Table of band gap, effective hole mass and effective electron mass for crystals that contain niobium

The table below lists the band gap, effective hole mass and effective electron mass of 10 crystals that contain niobium, calculated with LAK in VASP. The structures used here come from an earlier relaxation with r2SCAN. The column for the mean atomic mass is taken from the formula rather than from the calculations.

| crystal | structure | band gap (eV) | hole mass (mₑ) | mean atomic mass (u) | electron mass (mₑ) |
|---|---|---|---|---|---|
| LaNbSn2O6 | R-3 | 2.47 | 0.70 | 57 | 0.957 |
| La2TaNbO8 | P2 | 4.07 | 1.97 | 57 | 2.391 |
| Nb2VSbO10 | Pm | 0.94 | 2.18 | 37 | 1.317 |
| LaLuTaNbO8 | P2 | 4.09 | 2.01 | 60 | 2.876 |
| NbTlS3 | Pnma | 0.83 | 1.22 | 79 | 0.829 |
| TaNbAg2O6 | R32 | 2.01 | 1.80 | 59 | 0.510 |
| AgNbO3 | R-3c | 1.70 | 1.75 | 50 | 0.470 |
| Lu2TaNbO8 | P2 | 4.11 | 1.81 | 63 | 4.030 |
| LuYTaNbO8 | P2 | 4.12 | 1.83 | 55 | 3.567 |
| Nb8Ag2O21 | C2/m | 2.11 | 2.65 | 42 | 1.737 |

- The band gap mostly rises along with the effective electron mass.
- It does not hold for Nb2VSbO10 and TaNbAg2O6. Here the crystal with the larger effective electron mass, Nb2VSbO10 (1.317 mₑ against 0.510 mₑ), is also the one whose band gap is smaller (0.94 eV against 2.01 eV).
- For the 3 crystals that contain lutetium, the mean effective electron mass is 3.491 mₑ, while the other crystals average 1.173 mₑ.
- The largest effective electron mass belongs to Lu2TaNbO8, and the smallest to AgNbO3.